Effective hole mass and minimum direct gap of crystals that contain fluorine

We ran mBJ calculations in VASP on 9 crystals that contain fluorine, and what you see in the table are the resulting effective hole mass and minimum direct gap. Just so it's clear, the relaxation of the structures was done earlier, with r2SCAN. Keep in mind that the mean atomic mass comes from the formula, not from the calculations. Calculations of this kind do not show whether all of these crystals can be made, and some of them exist only on paper.

```
crystal,mean atomic mass (u),hole mass (mₑ),minimum direct gap (eV)
Tl2SnPbF6 (P4/mmm),84.9,0.342,1.71
Cs2SnPbF6 (P4/mmm),70.6,0.372,2.87
CaMgNF (I-4m2),24.3,1.010,2.82
La2Lu2N3F3 (Pm),72.7,1.316,2.98
ZnTlF3 (cubic perovskite),65.4,1.944,5.40
CsBiF4 (R-3m),69.6,2.250,5.86
CsLiZnF4 (P4/mmm),40.2,2.268,7.79
Rb2KAsF6 (Fm-3m),39.9,2.801,5.82
Rb2KInF6 (Fm-3m),43.9,3.000,8.91
```

Now compare effective hole mass with minimum direct gap: crystals with a larger effective hole mass mostly have a larger minimum direct gap too. If you compare CaMgNF with Cs2SnPbF6, it goes against the trend. CaMgNF has the larger effective hole mass (1.010 mₑ against 0.372 mₑ), and still its minimum direct gap (2.82 eV) is smaller than that of Cs2SnPbF6 (2.87 eV). Among these crystals, Rb2KInF6 has the largest minimum direct gap, 8.91 eV, while Tl2SnPbF6 has the smallest, 1.71 eV.